## Memo on net spin moment per atom and Fermi velocity of crystals of space group R-3m

For 14 crystals of space group R-3m I calculated the net spin moment per atom and Fermi velocity with LDA in VASP. The results are in the table that follows.

| crystal | net moment per atom (μB) | mean Fermi velocity (×10⁵ m/s) |
|---|---|---|
| NaSmS2 | 1.250 | 0.626 |
| DyY | 2.347 | 0.812 |
| TaCrC2 | 0.133 | 2.181 |
| CoNi3 | 0.823 | 2.892 |
| Fe3Pd | 2.047 | 3.232 |
| Fe3Co | 2.065 | 3.236 |
| Fe3Rh | 1.987 | 3.405 |
| FeCo | 0.000 | 3.447 |
| MnNiS2 | 0.739 | 3.710 |
| CoRh | 0.678 | 3.789 |
| CoPt | 1.022 | 3.922 |
| CoRu | 0.000 | 4.154 |
| CoW | 0.000 | 4.161 |
| CoIr | 0.000 | 4.208 |

Mean net spin moment per atom: 0.574 μB for the 8 crystals that contain cobalt, 1.417 μB for the others. In general, a larger net spin moment per atom goes with a lower Fermi velocity in this set, with some exceptions. An example against the trend: Fe3Rh has a larger net spin moment per atom than TaCrC2, 1.987 μB compared with 0.133 μB, and still a higher Fermi velocity, 3.405 ×10⁵ m/s compared with 2.181 ×10⁵ m/s.